The table summarizes the band gap and formation energy computed for 14 crystals that contain cadmium, using the PBEsol method as implemented in Quantum ESPRESSO. Mean atomic masses were obtained from the formulae rather than from the calculations.

| crystal | mean atomic mass (u) | band gap (eV) | formation energy (eV/atom) |
|---|---|---|---|
| Ba3CdF8 (Pm) | 56.4 | 4.71 | -3.45 |
| Ta2CdO6 (P4_2/mnm) | 63.4 | 2.77 | -2.53 |
| KCdGeO3F (P-6m2) | 41.6 | 0.92 | -1.46 |
| ZnCdSe4 (P2_1/c) | 82.3 | 0.58 | -0.32 |
| Cd2SnO4 (Imma) | 58.2 | 0.22 | -1.37 |
| Ti3Cd2Ni3Si (Amm2) | 63.6 | 0.00 | -0.35 |
| KCdSb (P4/nmm) | 91.1 | 0.00 | -0.39 |
| Mg2Cd (antifluorite) | 53.7 | 0.00 | 0.04 |
| Cd2SnPb2Te5 (R3m) | 139.6 | 0.00 | -0.31 |
| Mn3Cd2O5 (I4/mmm) | 47.0 | 0.00 | -1.10 |
| CdSn4S5 (I-4m2) | 74.8 | 0.00 | -0.23 |
| CdSiPbTe4 (R3m) | 122.6 | 0.00 | -0.09 |
| CdPb (R-3m) | 159.8 | 0.00 | 0.08 |
| Cd2Pd (I4/mcm) | 110.4 | 0.00 | -0.26 |

The formation energies range from -3.45 eV/atom for Ba3CdF8 to 0.08 eV/atom for CdPb. In most cases, the band gap is smaller where the formation energy is higher. This tendency is not followed by ZnCdSe4 and Mn3Cd2O5. Although the formation energy of ZnCdSe4 is higher (-0.32 eV/atom against -1.10 eV/atom), its band gap of 0.58 eV is larger than the 0.00 eV of Mn3Cd2O5. For the 4 crystals that contain oxygen, the formation energy averages -1.61 eV/atom, against -0.53 eV/atom for all other entries.